### Calculated density and mean nearest-neighbour distance of crystals of space group P3m1

We calculated the density and mean nearest-neighbour distance of 10 crystals of space group P3m1 using SCAN as implemented in VASP 6.6.1, and the results are collected in the following table. The column of mean atomic masses is derived from the formulas and is not a result of the calculations.

| crystal | mean atomic mass (u) | density (g/cm³) | mean nearest-neighbour distance (Å) |
|---|---|---|---|
| HgZnTe2 | 130 | 7.0 | 2.68 |
| GaInSbAs | 95 | 5.6 | 2.55 |
| MgCd2Se3 | 81 | 4.8 | 2.61 |
| In3AsP2 | 80 | 5.0 | 2.56 |
| GaInSbN | 80 | 6.2 | 2.19 |
| AlInAs2 | 73 | 4.8 | 2.50 |
| In2PN | 69 | 5.6 | 2.27 |
| EuGeN2 | 63 | 6.7 | 1.99 |
| Al3SbAs2 | 59 | 3.9 | 2.49 |
| AlBN2 | 16 | 3.3 | 1.64 |

The largest mean nearest-neighbour distance in the table is found for HgZnTe2, at 2.68 Å, and the smallest for AlBN2, at 1.64 Å. In general, a larger mean nearest-neighbour distance goes along with a higher mean atomic mass in this set. Not all pairs follow the trend. For Al3SbAs2, the mean nearest-neighbour distance is larger than for GaInSbN (2.49 Å against 2.19 Å), while the mean atomic mass of Al3SbAs2 (59 u) is lower than that of GaInSbN (80 u).